The table lists Fermi velocity and density of states near the Fermi level for 9 crystals of two elements, calculated with PBE in GPAW. The mean atomic mass depends only on the formula of a crystal and is therefore not part of the calculated results.

```
crystal  structure  mean atomic mass (u)  mean Fermi velocity (×10⁵ m/s)  DOS within 0.2 eV of the Fermi level (states/eV per atom)
TaCu       WC type                   122                            4.65                                                      0.636
AgTe      wurtzite                   118                            4.76                                                      0.784
TiTa     CsCl type                   114                            3.63                                                      2.069
InAg          C2/m                   111                           11.87                                                      0.333
LiAu          R-3m                   102                            9.98                                                      0.301
LiAg          P3m1                    57                            9.58                                                      0.342
Fe2Ni        P-3m1                    57                            2.67                                                      1.208
ZrH       P4_2/mmc                    46                            3.52                                                      0.544
ScP2        P6/mmm                    36                            8.15                                                      0.479
```

Among these crystals, TiTa has the highest density of states near the Fermi level, 2.069 states/eV per atom, and LiAu has the lowest, 0.301 states/eV per atom. In most pairs of crystals, the one with the higher Fermi velocity has the lower density of states near the Fermi level. The comparison of AgTe with ZrH runs against the tendency: the Fermi velocity of AgTe is higher (4.76 ×10⁵ m/s against 3.52 ×10⁵ m/s), whereas its density of states near the Fermi level is higher (0.784 states/eV per atom against 0.544 states/eV per atom).